## Crystals that contain selenium compared by Debye temperature, Poisson's ratio, bulk modulus and minimum optical phonon frequency

We calculated the Debye temperature, Poisson's ratio, bulk modulus and minimum optical phonon frequency for 6 crystals that contain selenium, using SevenNet-0 in SevenNet 0.13.0, and collected the results in the table that follows.

| crystal | structure | elastic Debye temperature (K) | Poisson's ratio | bulk modulus (GPa) | min. optical phonon at Γ (cm⁻¹) |
|---|---|---|---|---|---|
| Ca3SeO2 | P-3m1 | 411.09 | 0.26 | 67 | 103.47 |
| Li3LaSeC | P3m1 | 378.43 | 0.24 | 57 | 88.21 |
| ZrHf3Se8 | Amm2 | 178.53 | 0.42 | 95 | 55.52 |
| CdPbTeSe | R3m | 153.00 | 0.35 | 44 | 46.53 |
| Cd4Hg4SeS7 | Pm | 164.80 | 0.38 | 49 | 17.32 |
| LiSbSe2 | R-3m | 212.02 | 0.31 | 38 | -33.41 |

If you run down the column, ZrHf3Se8 has the highest bulk modulus at 95 GPa, and LiSbSe2 has the lowest at 38 GPa. Looking across the table, a higher bulk modulus tends to come with a higher minimum optical phonon frequency. An exception is ZrHf3Se8: its bulk modulus is higher than that of Ca3SeO2 (95 GPa against 67 GPa), yet its minimum optical phonon frequency is lower (55.52 cm⁻¹ against 103.47 cm⁻¹). The phonon frequencies here follow a convention worth spelling out: a negative value marks an imaginary frequency, and an imaginary frequency says the structure can't stay stable in this form.